## Computed lattice parameter b, formation energy and mean nearest-neighbour distance for crystals of space group Pmmm that contain chlorine

This table brings together 6 crystals of space group Pmmm that contain chlorine and reports their lattice parameter b, formation energy and mean nearest-neighbour distance, which we compute with PET-OMAD-S in UPET.

| crystal | b (Å) | formation energy (eV/atom) | mean nearest-neighbour distance (Å) |
|---|---|---|---|
| CsGeI2Cl | 5.1662 | -1.07 | 3.013 |
| CsSnI2Cl | 5.4432 | -1.18 | 3.159 |
| CsPbI2Cl | 5.5617 | -1.25 | 3.211 |
| Cs2Pb2Br3Cl3 | 5.8873 | -1.46 | 3.085 |
| CsBaI2Cl | 5.7981 | -1.94 | 3.375 |
| Ca6As2Br3Cl3 | 5.8296 | -1.96 | 2.864 |

CsGeI2Cl has the smallest lattice parameter b of the set and Cs2Pb2Br3Cl3 the largest, with 5.1662 Å and 5.8873 Å. Crystals with a higher formation energy tend to have a smaller lattice parameter b. Compare Cs2Pb2Br3Cl3 with CsBaI2Cl: the formation energy of Cs2Pb2Br3Cl3, -1.46 eV/atom, exceeds that of CsBaI2Cl, -1.94 eV/atom, yet the lattice parameter b of Cs2Pb2Br3Cl3, 5.8873 Å, is larger than the 5.7981 Å of CsBaI2Cl. These calculations leave open whether every crystal listed here can be made. Some exist only on paper.